# Density, volume per atom and minimum direct gap in a set of crystals that contain sodium

Calculations with PBEsol, run in Quantum ESPRESSO 7.5, provide the density, volume per atom and minimum direct gap of the 8 crystals that contain sodium listed below. Mean atomic masses are fixed by the chemical formula and therefore require no calculation.

```
crystal,structure,mean atomic mass (u),density (g/cm³),volume per atom (Å³),minimum direct gap (eV)
Na3P,P6_3/mmc,25.0,1.8,23.1,0.432
Na2LiCuTe2,P-6m2,61.9,4.3,23.7,0.689
NaHfCu3Se4,P-43m,78.7,5.7,22.9,1.380
Na2ZnGeO4,C222_1,31.0,3.8,13.5,2.743
NaZnHCl2,Pmmm,32.1,3.2,16.8,3.345
Na3Y2ScO6,C2/m,32.3,4.1,13.0,4.470
Na2BH4ClO4,P4/nmm,13.4,2.1,10.4,4.616
Rb2NaInF6,Fm-3m,42.3,4.3,16.4,5.484
```

A larger minimum direct gap is usually accompanied by a smaller volume per atom in this table. Not every pair follows the trend. Rb2NaInF6, whose minimum direct gap is larger than that of Na3Y2ScO6 (5.484 eV versus 4.470 eV), has a volume per atom of 16.4 Å³, which is larger than the 13.0 Å³ found for Na3Y2ScO6. Of all the entries, Na2LiCuTe2 shows the largest volume per atom (23.7 Å³) and Na2BH4ClO4 the smallest (10.4 Å³).